# Crystals that contain copper, with calculated maximum zone-centre phonon frequency without LO shift, minimum optical phonon frequency and volume per atom

Calculations with MACE-MPA-0 in MACE gave the maximum zone-centre phonon frequency without LO shift, minimum optical phonon frequency and volume per atom of the 16 crystals that contain copper listed here.

| crystal | structure | max. phonon at Γ, no LO shift (cm⁻¹) | min. optical phonon at Γ (cm⁻¹) | volume per atom (Å³) |
|---|---|---|---|---|
| Cs2CuAuO2 | C2/m | 573.86 | 37 | 29.09 |
| Zn6Cu2CO | P4/mmm | 559.79 | −167 | 13.91 |
| Cu2H2SO | Pm | 3471.40 | 86 | 11.96 |
| Cu3AgRh2 | Pm | 213.41 | 70 | 13.85 |
| AlCuAgPt | Pmmm | 242.00 | 95 | 14.63 |
| TaAlCu | Imma | 438.21 | 95 | 14.44 |
| TiAlCuAg | P4mm | 295.65 | 108 | 15.29 |
| NiCu2Ru | I4/mmm | 247.46 | 147 | 12.32 |
| Ti6CoCu | P-6m2 | 245.48 | −116 | 15.17 |
| Zn3CuSbO6 | R-3c | 710.24 | −117 | 12.54 |
| CuW | P4/mmm | 204.55 | 135 | 13.98 |
| Cr6CoCu | P-6m2 | 222.87 | −75 | 11.70 |
| Zn5CuO6 | P31m | 492.78 | 81 | 12.36 |
| AlCu2Au | Heusler | 230.59 | 144 | 14.12 |
| Cu2Ag3 | P4/nmm | 211.50 | 39 | 15.66 |
| Co2Cu4Pt | R3m | 235.45 | 41 | 12.47 |

The largest volume per atom was calculated for Cs2CuAuO2, at 29.09 Å³, and the smallest volume per atom for Cr6CoCu, at 11.70 Å³. No clear relation between the maximum zone-centre phonon frequency without LO shift and the volume per atom appeared in this table. Imaginary frequencies were listed as negative numbers in the phonon table. Where one appeared, the structure was not stable in the form given. Whether every one of these crystals can be made was not shown by these calculations. Some of them exist only on paper.